Results for crystals with the Heusler structure: product of resistivity and mean free path and lattice parameter a

Here you find 14 crystals with the Heusler structure. For each of them, the product of resistivity and mean free path and lattice parameter a were calculated with PBE in GPAW, and the table shows the results.

<table>
<tr><th>crystal</th><th>resistivity × mean free path (×10⁻¹⁶ Ω m²)</th><th>a (Å)</th></tr>
<tr><td>Sr2CdHg</td><td>15.52</td><td>8.10</td></tr>
<tr><td>SrCaCd2</td><td>13.16</td><td>7.92</td></tr>
<tr><td>Y2ZnCu</td><td>13.41</td><td>7.06</td></tr>
<tr><td>NaLi2Pb</td><td>14.54</td><td>7.03</td></tr>
<tr><td>Li2InPb</td><td>10.01</td><td>6.97</td></tr>
<tr><td>Li2CdPb</td><td>11.20</td><td>6.86</td></tr>
<tr><td>Li2AgSn</td><td>10.44</td><td>6.54</td></tr>
<tr><td>LiPd2Sb</td><td>9.21</td><td>6.37</td></tr>
<tr><td>TiTaRu2</td><td>9.63</td><td>6.26</td></tr>
<tr><td>Al2CuAg</td><td>7.79</td><td>6.25</td></tr>
<tr><td>Zn2CuAu</td><td>8.20</td><td>6.18</td></tr>
<tr><td>AlRu2Mo</td><td>10.53</td><td>6.11</td></tr>
<tr><td>LiAl2Rh</td><td>8.47</td><td>6.05</td></tr>
<tr><td>Ru2SiAs</td><td>9.01</td><td>6.03</td></tr>
</table>

On the whole, the product of resistivity and mean free path rises with the lattice parameter a: where the lattice parameter a is larger, the product of resistivity and mean free path is mostly larger too. LiPd2Sb and AlRu2Mo go against this tendency. The lattice parameter a is 6.37 Å for LiPd2Sb and 6.11 Å for AlRu2Mo, so it is larger for LiPd2Sb, but the product of resistivity and mean free path of LiPd2Sb is smaller: 9.21 ×10⁻¹⁶ Ω m² compared with 10.53 ×10⁻¹⁶ Ω m². With 8.10 Å, the lattice parameter a of Sr2CdHg is the largest in this table. The lattice parameter a of Ru2SiAs, 6.03 Å, is the smallest. NaLi2Pb (lattice parameter a 7.03 Å, product of resistivity and mean free path 14.54 ×10⁻¹⁶ Ω m²) and Li2InPb (lattice parameter a 6.97 Å, product of resistivity and mean free path 10.01 ×10⁻¹⁶ Ω m²) show that two crystals with nearly equal lattice parameter a can differ clearly in product of resistivity and mean free path.